### Calculated band gaps, crystals that contain antimony

We calculate band gaps for 10 crystals that contain antimony with PBE, running GPAW 26.7.0, and list the results below. The column of mean atomic mass comes from the chemical formula alone.

```
crystal,structure,band gap (eV),mean atomic mass (u)
Cs2Na2Sb2O5,Cm,2.7,58
KSbO3,R-3,2.7,42
Na2Sr6BiSbO12,R-3,2.1,50
Ba2SbPO6,Fm-3m,1.8,52
Ti4Co4SbAs3,P-43m,1.2,64
Al2InSb2As,Imm2,0.6,81
In4SbAs2P,P-42m,0.0,95
AlSb3As2P2,Pmm2,0.0,76
AlGaIn2Sb2As2,Pm,0.0,90
In4SbAs3,Cmmm,0.0,101
```

We split the table: 4 crystals contain oxygen and average 2.3 eV for the band gap, the remaining ones 0.3 eV. We see a general tendency for a higher mean atomic mass to go with a smaller band gap. Compare Cs2Na2Sb2O5 with Na2Sr6BiSbO12: the mean atomic mass of Cs2Na2Sb2O5 is higher (58 u against 50 u), and still its band gap is larger, at 2.7 eV against 2.1 eV.